PET-MAD-S 1.6+D3(BJ) calculations with UPET were performed for 13 crystals that contain aluminium, and the resulting volume per atom and formation energy are given in the table.

| crystal | structure | volume per atom (Å³) | formation energy (eV/atom) |
|---|---|---|---|
| AlGa2Sb3 | Cm | 28.6 | -0.215 |
| Al4Se3S | P3m1 | 24.1 | -0.864 |
| AlB3N4 | Amm2 | 7.0 | -1.166 |
| AlCuSeS | P-4 | 19.6 | -0.872 |
| Y2ScAlN4 | C2/m | 12.1 | -1.820 |
| AlGaB2N4 | Amm2 | 8.1 | -0.959 |
| Al2Ga2AsP3 | Amm2 | 20.7 | -0.585 |
| AlAs | wurtzite | 22.6 | -0.589 |
| Y2AlGa2InN6 | P1 | 13.6 | -1.119 |
| AlB5N6 | Amm2 | 10.3 | -1.161 |
| Al2SbP | R3m | 24.4 | -0.375 |
| Al3InB2N6 | P1 | 9.2 | -1.138 |
| AlPS4 | I222 | 24.6 | -0.763 |

- A broad positive correlation between volume per atom and formation energy is observed, with a larger volume per atom mostly going together with a higher formation energy.
- An exception is provided by Y2ScAlN4 and AlGaB2N4: Y2ScAlN4 has the larger volume per atom (12.1 Å³ against 8.1 Å³), yet its formation energy is lower (-1.820 eV/atom against -0.959 eV/atom).
- A further exception was found for Al4Se3S and Al2Ga2AsP3. The larger volume per atom was obtained for Al4Se3S (24.1 Å³ against 20.7 Å³), yet its formation energy (-0.864 eV/atom) is lower than that of Al2Ga2AsP3 (-0.585 eV/atom).
- The highest formation energy is found for AlGa2Sb3 (-0.215 eV/atom), the lowest for Y2ScAlN4 (-1.820 eV/atom).